Each row of the table is one of 7 films with (11-20) faces, with its density of states near the Fermi level, work function and maximum atomic spin moment as obtained from WC calculations in SIESTA 5.4.2. The crystal structures used here were relaxed beforehand with PBEsol.

| crystal | crystal structure | film | DOS within 0.2 eV of the Fermi level (states/eV per atom) | work function (eV) | max. spin moment of an atom (μB) |
|---|---|---|---|---|---|
| CoCu(11-20) | WC type | 7.4 Å | 1.1 | 4.33 | 1.82 |
| Mn2BiAs(11-20) | P-6m2 | 3.8 Å | 0.6 | 4.31 | 3.28 |
| CrCdSe2(11-20) | R3m | 8.3 Å | 0.2 | 4.94 | 4.00 |
| MnZnO2(11-20) | P-6m2 | 7.1 Å | 0.1 | 3.19 | 4.61 |
| CoAg(11-20) | WC type | 8.0 Å | 1.1 | 4.06 | 1.81 |
| FePt(11-20) | R-3m | 8.1 Å | 0.9 | 4.63 | 3.17 |
| CrPtTe2(11-20) | P-3m1 | 8.3 Å | 0.7 | 4.59 | 3.52 |

Across most of the table, the crystals with a higher density of states near the Fermi level are the ones with a smaller maximum atomic spin moment. Mn2BiAs(11-20) and CrPtTe2(11-20) are one counterexample. The density of states near the Fermi level of CrPtTe2(11-20) (0.7 states/eV per atom) is higher than that of Mn2BiAs(11-20) (0.6 states/eV per atom), but the maximum atomic spin moment of CrPtTe2(11-20) (3.52 μB) is larger than that of Mn2BiAs(11-20) (3.28 μB).